# Computed mean nearest-neighbour distance, density, Fermi velocity and density of states near the Fermi level for elemental crystals

For 9 elemental crystals we calculated the mean nearest-neighbour distance, density, Fermi velocity and density of states near the Fermi level with PBE+D3, using Quantum ESPRESSO. The results are collected in the table below.

| crystal | structure | mean nearest-neighbour distance (Å) | density (g/cm³) | mean Fermi velocity (×10⁵ m/s) | DOS within 0.2 eV of the Fermi level (states/eV per atom) |
|---|---|---|---|---|---|
| Au | fcc | 2.896 | 19.04 | 13.46 | 0.283 |
| Ag | R-3m | 2.880 | 10.56 | 13.02 | 0.285 |
| Ag | bcc | 2.809 | 10.50 | 13.74 | 0.282 |
| Cu | bcc | 2.445 | 9.37 | 10.88 | 0.304 |
| Cu | fcc | 2.516 | 9.37 | 10.92 | 0.297 |
| Cu | hcp | 2.509 | 9.34 | 10.00 | 0.323 |
| Sb | fcc | 3.354 | 7.58 | 13.79 | 0.703 |
| Al | fcc | 2.831 | 2.79 | 14.93 | 0.387 |
| Sr | hcp | 4.228 | 2.68 | 2.62 | 1.382 |

The highest density in the table is that of Au (19.04 g/cm³), and the lowest is that of Sr (2.68 g/cm³). In general, the density tends to be lower where the density of states near the Fermi level is higher.

The comparison of Au with Ag (bcc) runs counter to this trend. Although Au has the higher density of states near the Fermi level of the two (0.283 states/eV per atom against 0.282 states/eV per atom), its density is higher (19.04 g/cm³ against 10.50 g/cm³). A similar density of states near the Fermi level does not imply a similar density: Au and Ag (R-3m), at 0.283 states/eV per atom and 0.285 states/eV per atom, have densities of 19.04 g/cm³ and 10.56 g/cm³ respectively.